Density of states near the Fermi level, degree of spin polarisation near the Fermi level and net spin moment per atom of crystals that contain vanadium

This table brings together 9 crystals that contain vanadium and their density of states near the Fermi level, degree of spin polarisation near the Fermi level and net spin moment per atom. The numbers come from RPBE calculations run in GPAW. For the geometry, we relied on structures that had already been relaxed with PBEsol. The mean atomic mass is fixed by the formula, so it is not a calculated result like the rest.

```
crystal,structure,DOS within 0.2 eV of the Fermi level (states/eV per atom),degree of spin polarisation (%),mean atomic mass (u),net moment per atom (μB)
Sr2TiVTe6,P-3m1,0.81,39.8,104,0.114
VAgTe2,R-3m,0.87,90.9,104,0.523
VCuTeSe,Pmm2,0.40,100.0,80,0.500
VGe3,Pm-3n,0.55,34.5,67,0.411
Hf2TiVN4,Cmmm,0.40,6.3,64,0.131
VCuSeS,Pmm2,0.36,100.0,56,0.500
VCuSeO,Pmm2,0.55,67.5,52,0.453
La2VAlO6,P4/mmm,0.22,82.5,45,0.190
ZrVCN,P3m1,0.77,6.8,42,0.083
```

As a rule of thumb, the degree of spin polarisation near the Fermi level tends to be higher where the net spin moment per atom is larger. There are exceptions. VAgTe2 goes against this: its net spin moment per atom is larger than that of VCuTeSe (0.523 μB against 0.500 μB), yet its degree of spin polarisation near the Fermi level is lower (90.9 % against 100.0 %). Taking the 3 crystals that contain selenium on their own, their degree of spin polarisation near the Fermi level averages 89.2 %. For the remaining crystals the mean is 43.5 %.